Each row of the table belongs to one of 18 crystals of space group R-3 and shows its elastic constant C33, elastic constant C13, elastic constant C44 and Debye temperature, as the unnamed code calculates them with r2SCAN.

\begin{tabular}{lrrrr}
\hline
crystal & C33 (GPa) & C13 (GPa) & C44 (GPa) & elastic Debye temperature (K) \\
\hline
CoPtBr6 & 75.59 & 29 & 25 & 208.18 \\
Sn & 60.68 & 22 & 26 & 208.32 \\
CoPtF6 & 91.82 & 40 & 49 & 303.63 \\
La2MnCdO6 & 235.12 & 97 & 32 & 352.20 \\
CoPtH6 & 116.05 & 37 & 33 & 369.12 \\
Lu3GaO6 & 226.82 & 131 & 69 & 405.72 \\
MnCoF6 & 104.97 & 32 & 56 & 424.32 \\
Lu3AlO6 & 238.04 & 130 & 76 & 437.73 \\
HfNiO3 & 250.26 & 112 & 79 & 446.14 \\
MnNiF6 & 119.65 & 36 & 62 & 454.33 \\
GaIn3O6 & 181.03 & 79 & 58 & 460.95 \\
Li2NbBiO6 & 227.78 & 99 & 99 & 548.98 \\
Li2NbSbO6 & 290.08 & 110 & 127 & 691.18 \\
MgGeO3 & 313.91 & 86 & 92 & 723.46 \\
Al3InO6 & 328.48 & 75 & 79 & 747.96 \\
ScAlO3 & 348.96 & 124 & 112 & 797.43 \\
Al3GaO6 & 351.93 & 80 & 92 & 844.73 \\
ScAl3O6 & 339.50 & 75 & 87 & 884.08 \\
\hline
\end{tabular}

Crystals with a higher Debye temperature mostly have a higher elastic constant C33 as well. The tendency does not hold for MnNiF6 and La2MnCdO6. Although MnNiF6 has a higher Debye temperature (454.33 K against 352.20 K), its elastic constant C33 is lower than that of La2MnCdO6 (119.65 GPa against 235.12 GPa).